Each of the 10 crystals that contain potassium in this table has its shear modulus, mean nearest-neighbour distance and density given, calculated with MACE-MPA-0 in MACE.

\begin{tabular}{lrrr}
\hline
crystal & shear modulus (GPa) & mean nearest-neighbour distance (Å) & density (g/cm³) \\
\hline
K2TaVO6 (P4/mmm) & 113.50 & 2.106 & 5.46 \\
K2TaNbO6 (P4/mmm) & 107.25 & 2.185 & 5.63 \\
KGdCo2O6 (P4/mmm) & 64.80 & 2.049 & 6.14 \\
KAsO2 (R-3m) & 45.49 & 2.349 & 4.12 \\
KMgBO3 (P6\_3/mmc) & 38.76 & 1.737 & 2.98 \\
KFeNiAs2 (I-4m2) & 20.04 & 2.547 & 5.07 \\
Cs2K3CuTeO2 (P-4m2) & 8.67 & 2.621 & 3.30 \\
K4AgAuBi2 (C2/m) & 8.40 & 3.227 & 5.01 \\
Cs2K3NaTeO2 (P-4m2) & 7.57 & 2.720 & 2.89 \\
KFeSeS (Cc) & 7.42 & 2.464 & 3.39 \\
\hline
\end{tabular}

The shear modulus ranges from 7.42 GPa for KFeSeS up to 113.50 GPa for K2TaVO6. Crystals with a larger mean nearest-neighbour distance mostly have a lower shear modulus.

KMgBO3 and K2TaNbO6 are one counterexample. The mean nearest-neighbour distance of K2TaNbO6 (2.185 Å) is larger than that of KMgBO3 (1.737 Å), but the shear modulus of K2TaNbO6 (107.25 GPa) is higher than that of KMgBO3 (38.76 GPa). The same thing happens with Cs2K3CuTeO2 and KFeSeS. The mean nearest-neighbour distance of Cs2K3CuTeO2 is larger (2.621 Å against 2.464 Å), but its shear modulus, 8.67 GPa, is higher than that of KFeSeS, which is 7.42 GPa. Some of these crystals exist only on paper, and calculations like these do not tell whether all of them can be made.